Minimum direct gaps of crystals of space group I-42d that contain selenium

For this part of the report we calculated the minimum direct gaps of 8 crystals of space group I-42d that contain selenium using HSE06 in VASP 6.6.1, and the results are collected in the table. We did not relax the structures in this step. They had already been relaxed with PBEsol. The mean atomic mass column is simply worked out from each formula.

| crystal | mean atomic mass (u) | minimum direct gap (eV) |
|---|---|---|
| CuBSe2 | 58.1 | 2.4 |
| LiGaSe2 | 58.7 | 3.2 |
| AlCuSe2 | 62.1 | 2.3 |
| AlAgSe2 | 73.2 | 2.3 |
| MgCdSe2 | 73.7 | 2.6 |
| GaAgSe2 | 83.9 | 1.3 |
| SnSe2 | 92.2 | 1.9 |
| LiTlSe2 | 92.3 | 1.7 |

The minimum direct gap ranges from 1.3 eV for GaAgSe2 up to 3.2 eV for LiGaSe2. When we compare the minimum direct gap with the mean atomic mass, we see that a larger minimum direct gap usually comes with a lower mean atomic mass. One case that goes against this is MgCdSe2 compared with AlCuSe2. With a minimum direct gap of 2.6 eV against 2.3 eV, MgCdSe2 has the larger minimum direct gap, but its mean atomic mass of 73.7 u is higher than the 62.1 u of AlCuSe2.